# Table of density, net spin moment per atom and volume per atom for crystals of four elements

For 10 crystals of four elements, the density, net spin moment per atom and volume per atom were calculated with PBE, using VASP 6.6.1, and are given below. The mean atomic mass in the table was not a result of the calculations but followed from the formula.

\begin{tabular}{lrrrr}
\hline
crystal & density (g/cm³) & net moment per atom (μB) & volume per atom (Å³) & mean atomic mass (u) \\
\hline
CaLaRu2O6 (Fm-3m) & 6.423 & 0.28 & 12.3 & 47.7 \\
La3V3Tl2C2 (P-4m2) & 7.798 & 0.57 & 21.3 & 100.2 \\
CuHgC2O6 (R-3) & 5.685 & 0.10 & 11.2 & 38.4 \\
MnFe4Pd3Pt2 (Pm) & 11.613 & 1.75 & 14.1 & 98.8 \\
RbMnCuS2 (I-4m2) & 4.022 & 1.00 & 22.1 & 53.6 \\
GdTiSO2 (P4/mmm) & 6.007 & 1.34 & 14.9 & 53.8 \\
CoCu2SiO4 (I-42m) & 5.066 & 0.38 & 11.4 & 34.8 \\
LiFeSnO4 (I-4m2) & 5.012 & 0.00 & 11.6 & 35.1 \\
TiCoCuPd (P4mm) & 8.600 & 0.04 & 13.4 & 69.2 \\
ErFeNiSi2 (I-4m2) & 7.575 & 0.53 & 14.8 & 67.6 \\
\hline
\end{tabular}

- The highest density in the table, 11.613 g/cm³, was found for MnFe4Pd3Pt2. The lowest, 4.022 g/cm³, was found for RbMnCuS2.
- Crystals with a higher density mostly had a higher mean atomic mass as well.
- The tendency did not hold for CuHgC2O6 and RbMnCuS2. CuHgC2O6 had a density of 5.685 g/cm³ and a mean atomic mass of 38.4 u, while RbMnCuS2 had 4.022 g/cm³ and 53.6 u, so the higher density came with the lower mean atomic mass.
- The lower density of RbMnCuS2 came from the room its atoms took up, 22.1 Å³ per atom against 11.2 Å³ for CuHgC2O6. This outweighed their higher mass.